## Lattice thermal conductivity at 300 K and volume per atom computed for crystals that contain oxygen

Calculated values of lattice thermal conductivity at 300 K and volume per atom for 10 crystals that contain oxygen follow. Method: PET-MAD-S 1.6, program: UPET 0.3.1. Mean atomic mass needs no calculation. The formula fixes it.

| crystal | lattice thermal conductivity at 300 K (W/(m K)) | mean atomic mass (u) | volume per atom (Å³) |
|---|---|---|---|
| LaTaO4 (P2/c) | 5.64 | 63.98 | 13.7 |
| TaInO4 (P2/c) | 12.06 | 59.96 | 12.0 |
| YTaO4 (P2/c) | 6.76 | 55.64 | 12.3 |
| ZnInNO (Pmc2_1) | 18.33 | 52.55 | 13.8 |
| PbAs2O6 (P-31m) | 7.44 | 50.34 | 12.8 |
| ScTaO4 (P2/c) | 8.42 | 48.32 | 11.6 |
| LaAlO3 (R-3c) | 10.64 | 42.78 | 10.8 |
| SiGeO4 (Pmmm) | 38.27 | 27.45 | 8.6 |
| Si2N2O (Cmc2_1) | 80.81 | 20.04 | 11.9 |
| SiO2 (I4_1/amd) | 77.92 | 20.03 | 8.5 |

Where the mean atomic mass is higher, the lattice thermal conductivity at 300 K is usually lower. TaInO4 and PbAs2O6 go against this: TaInO4 has the higher mean atomic mass (59.96 u against 50.34 u), yet its lattice thermal conductivity at 300 K is higher, 12.06 W/(m K) against 7.44 W/(m K). ZnInNO and ScTaO4 also go against the tendency. The mean atomic mass of ZnInNO is higher, 52.55 u compared with 48.32 u, while the lattice thermal conductivity at 300 K of ZnInNO is higher, 18.33 W/(m K) compared with 8.42 W/(m K) for ScTaO4.